Calculated values (r2SCAN, VASP) of the phonon-limited hole mobility at 300 K and band gap are tabulated for 7 crystals that contain phosphorus. The mobility also draws on other calculations: HSE06 bands from VASP, and GGA electron–phonon couplings from Quantum ESPRESSO.

| crystal | structure | hole mobility at 300 K (cm²/(V s)) | band gap (eV) |
|---|---|---|---|
| TaRuP | half-Heusler | 157.1 | 0.772 |
| GaAlP2 | Pmn2_1 | 160.2 | 1.889 |
| GaBPN | Pmc2_1 | 187.7 | 0.766 |
| Al2GaInP4 | Amm2 | 221.9 | 1.716 |
| Sr2AuP | Heusler | 318.0 | 0.831 |
| Ga3AsP2 | P3m1 | 450.1 | 1.623 |
| AlB2AsP2 | I-4m2 | 1034.3 | 0.905 |

- No tendency linking the band gap to the phonon-limited hole mobility at 300 K can be made out from these values.
- The band gap of GaAlP2, 1.889 eV, is the largest band gap in the table. At the other end stands GaBPN with 0.766 eV.
- Similar phonon-limited hole mobility at 300 K, different band gap: TaRuP has 157.1 cm²/(V s) and 0.772 eV, GaAlP2 has 160.2 cm²/(V s) and 1.889 eV.
- Averaged over the 4 crystals that contain gallium, the band gap is 1.498 eV. Over the remaining crystals it is 0.836 eV.